This exercise uses 12 crystals that contain yttrium. Their minimum direct gaps come from calculations with PBE in FLEUR MaX-R8.1. Structure relaxation was done earlier, with r2SCAN. Unlike the other values, the mean atomic mass follows directly from the formula.

\begin{tabular}{lrrr}
\hline
crystal & structure & mean atomic mass (u) & minimum direct gap (eV) \\
\hline
YScIn2N4 & P4mm & 52 & 0.67 \\
YScAl2N4 & P4/mmm & 30 & 0.44 \\
Y3Sc2InN6 & Cm & 46 & 0.64 \\
YN & rock salt & 51 & 0.59 \\
YAlO3 & P6\_3/mmc & 33 & 4.05 \\
Lu2YAlN4 & R3m & 65 & 1.13 \\
YAlBN3 & P3m1 & 28 & 2.08 \\
Y2O3 & P-3m1 & 45 & 4.53 \\
Y2O3 & Pbcn & 45 & 4.34 \\
YSc2AlN4 & Pmm2 & 33 & 0.35 \\
YGa3InN5 & Imm2 & 48 & 0.85 \\
YSc2AlN4 & R3m & 33 & 1.33 \\
\hline
\end{tabular}

The minimum direct gap ranges from 0.35 eV for YSc2AlN4 (Pmm2) to 4.53 eV for Y2O3 (P-3m1). Is the minimum direct gap related to the mean atomic mass here? The table shows no clear link. The mean minimum direct gap is 4.31 eV for the 3 crystals that contain oxygen. For the others it is 0.90 eV.